We calculated the formation energy and mean nearest-neighbour distance of 9 crystals of space group Imm2 that contain germanium with PBE, using GPAW, and collect the results in the table below. The mean atomic mass listed in the table is not a calculated quantity but follows directly from the chemical formula.

| crystal | formation energy (eV/atom) | mean nearest-neighbour distance (Å) | mean atomic mass (u) |
|---|---|---|---|
| SiGe | 0.0215 | 2.40 | 50 |
| SiGe9 | 0.0083 | 2.47 | 68 |
| Ge9Sn | 0.0173 | 2.51 | 77 |
| Ge2Sn | 0.0300 | 2.56 | 88 |
| BaZrSi2Ge2 | -0.3080 | 2.63 | 72 |
| Ta2V2Si7Ge | -0.3365 | 2.64 | 61 |
| Ta2Mo2Si7Ge | -0.3858 | 2.67 | 69 |
| Ta2W2Si7Ge | -0.3208 | 2.67 | 83 |
| GeSb2Te2Se2 | -0.0981 | 2.72 | 104 |

In general, the mean nearest-neighbour distance decreases as the formation energy increases, so that a higher formation energy mostly goes with a smaller mean nearest-neighbour distance. For GeSb2Te2Se2 and Ta2V2Si7Ge the trend is reversed: GeSb2Te2Se2 has the higher formation energy of the two (-0.0981 eV/atom against -0.3365 eV/atom), while its mean nearest-neighbour distance is larger (2.72 Å against 2.64 Å). Values of the mean nearest-neighbour distance span the interval between 2.40 Å, found for SiGe, and 2.72 Å, found for GeSb2Te2Se2.